## On the energy above the bulk, density of states near the Fermi level and work function of sheets that contain tellurium

This table holds calculated energy above the bulk, density of states near the Fermi level and work function for 7 sheets that contain tellurium, obtained with r2SCAN+D3(BJ) in GPAW.

\begin{tabular}{lrrrr}
\hline
crystal & form & energy above the bulk (J/m²) & DOS within 0.2 eV of the Fermi level (states/eV per atom) & work function (eV) \\
\hline
WTe2 & 2 layers & 0.428 & 0.147 & 4.625 \\
TiTe2 & 5 layers & 0.460 & 0.412 & 4.984 \\
WMoTe4 & 2 layers & 0.438 & 0.157 & 4.665 \\
MoTe2 & 2 layers & 0.432 & 0.198 & 4.688 \\
In2Te3 & 2 layers & 0.358 & 0.315 & 5.509 \\
VTe2 & 4 layers & 0.461 & 0.644 & 5.010 \\
PtTe & 4 layers & 0.769 & 0.454 & 4.702 \\
\hline
\end{tabular}

PtTe had the highest energy above the bulk, 0.769 J/m², and In2Te3 the lowest, 0.358 J/m². On the whole, the density of states near the Fermi level rose with the energy above the bulk, though not in every case. One exception was WMoTe4: its energy above the bulk was higher than that of In2Te3 (0.438 J/m² against 0.358 J/m²), yet its density of states near the Fermi level was lower (0.157 states/eV per atom against 0.315 states/eV per atom). TiTe2 (0.460 J/m²) and VTe2 (0.461 J/m²) were close in energy above the bulk but far apart in density of states near the Fermi level, at 0.412 states/eV per atom and 0.644 states/eV per atom.